This table contains maximum shift of a host atom and outward shift of the neighbours of 8 platinum vacancies in crystals that contain platinum. The values come from PBE calculations run in VASP.

```
crystal      crystal structure                                                                 defect  max. shift of a host atom (Å)  mean outward shift of neighbours (Å)
TiPtSi                   I-4m2  Pt vacancy, −0.8% biaxial strain in the (001) plane, cell of 23 atoms                          0.285                                 -0.14
PtSi                      Pnma                                           Pt vacancy, cell of 31 atoms                          0.246                                 -0.11
PdPtSi2                 Pmc2_1    Pt vacancy, −2% biaxial strain in the (001) plane, cell of 31 atoms                          0.256                                 -0.11
PtSn2                 fluorite                                           Pt vacancy, cell of 23 atoms                          0.081                                 -0.08
Pt                         fcc                                           Pt vacancy, cell of 26 atoms                          0.063                                 -0.06
Pd2Pt                   I4/mmm                                           Pt vacancy, cell of 26 atoms                          0.065                                 -0.05
MgPtO2                    R-3m                                           Pt vacancy, cell of 27 atoms                          0.132                                  0.05
Sr4AuPt3As4               Pmm2                             Pt vacancy (site 2 of 3), cell of 23 atoms                          0.079                                  0.08
```

The Pt vacancy in TiPtSi has the largest maximum shift of a host atom, at 0.285 Å. The Pt vacancy in Pt has the smallest, at 0.063 Å. Outward shift of the neighbours and maximum shift of a host atom tend to move in opposite directions here. Crystals with a larger outward shift of the neighbours mostly show a smaller maximum shift of a host atom. Compared with the Pt vacancy in Pt, the Pt vacancy in MgPtO2 has a larger outward shift of the neighbours (0.05 Å against -0.06 Å) but a larger maximum shift of a host atom (0.132 Å against 0.063 Å), contrary to the tendency. The mean maximum shift of a host atom is 0.262 Å among the 3 crystals that contain silicon and 0.084 Å among the rest.